Mean nearest-neighbour distance and density of states near the Fermi level of films that contain titanium

The table below has 15 films that contain titanium in it. The columns are mean nearest-neighbour distance and density of states near the Fermi level. None of it is measured. It all comes from LDA runs in VASP 6.6.1.

```
crystal	crystal structure	film	mean nearest-neighbour distance (Å)	DOS within 0.2 eV of the Fermi level (states/eV per atom)
MgTiB4(11-20)	P6/mmm	6.0 Å	1.891	0.4
TiB(001)	Pnma	4.5 Å	1.944	1.0
HfTi2CN2(10-10)	P-3m1	5.3 Å	1.948	0.6
Ti2CN(11-20)	R-3m	6.0 Å	1.988	0.6
TiN(001)	rock salt	4.2 Å	2.023	0.5
HfTiC2(11-20)	R-3m	9.4 Å	2.103	0.4
HfTiN2(110)	P4/mmm	6.5 Å	2.107	0.4
TiFeCoRe(110)	P4mm	8.3 Å	2.325	1.4
ZrTiSi4(010)	Amm2	7.1 Å	2.477	0.7
TiSi2(001)	–	8 Å, Ti at the surface	2.495	0.7
TiTaSi4(001)	–	8 Å, Ta at the surface	2.533	0.7
TiSiGe(010)	Fdd2	8.6 Å	2.535	0.9
TiAl3(100)	I4/mmm	3.8 Å	2.660	1.1
HfTi2(110)	C2/m	11.5 Å	2.752	1.3
Ti2Ag(001)	–	12 Å, Ti at the surface	2.788	1.6
```

For the mean nearest-neighbour distance, the two ends are Ti2Ag(001) at 2.788 Å and MgTiB4(11-20) at 1.891 Å. Now compare the density of states near the Fermi level with the mean nearest-neighbour distance. A higher density of states near the Fermi level mostly comes with a larger mean nearest-neighbour distance. The trend isn't perfect. Compare TiB(001) with HfTiN2(110). Density of states near the Fermi level: 1.0 states/eV per atom and 0.4 states/eV per atom. Mean nearest-neighbour distance: 1.944 Å and 2.107 Å. So TiB(001) has the higher density of states near the Fermi level, but its mean nearest-neighbour distance is smaller.